We calculated the ionisation energy, minimum direct gap and electron affinity of 9 films with (100) faces with PBE+D3, using CP2K. The results are collected in the table. The crystal structures had been relaxed with PBEsol before these calculations.

| crystal | crystal structure | film | ionisation energy (eV) | minimum direct gap (eV) | electron affinity (eV) |
|---|---|---|---|---|---|
| Sr2Bi(100) | I4/mmm | 5.0 Å | 2.16 | 0.446 | 1.897 |
| BaPbO3(100) | I4/mcm | 6.0 Å | 5.51 | 0.864 | 4.677 |
| HgTe(100) | zinc blende | 9.2 Å | 4.85 | 0.913 | 3.938 |
| GaIn2As3(100) | Imm2 | 8.4 Å | 4.88 | 0.979 | 3.902 |
| Al5As2P3(100) | Imm2 | 7.9 Å | 5.75 | 1.387 | 4.404 |
| Al2BP3(100) | I-4m2 | 3.6 Å | 5.55 | 1.718 | 4.073 |
| Ga2O3(100) | C2/m | 11.9 Å | 7.06 | 2.235 | 4.839 |
| MgSiN2(100) | Pna2_1 | 5.3 Å | 4.92 | 2.461 | 2.492 |
| SiO2(100) | I4_1/amd | 7.0 Å | 7.11 | 4.590 | 2.735 |

Of the crystals in the table, SiO2(100) had the largest minimum direct gap (4.590 eV) and Sr2Bi(100) the smallest minimum direct gap (0.446 eV). Crystals with a larger minimum direct gap mostly had a higher ionisation energy as well, though not in every case.

Comparing MgSiN2(100) with Al5As2P3(100) gave an exception. MgSiN2(100) had a larger minimum direct gap, 2.461 eV against 1.387 eV, and still an ionisation energy that was lower, 4.92 eV against 5.75 eV. The 3 crystals that contain oxygen had a mean minimum direct gap of 2.563 eV, the others one of 1.317 eV.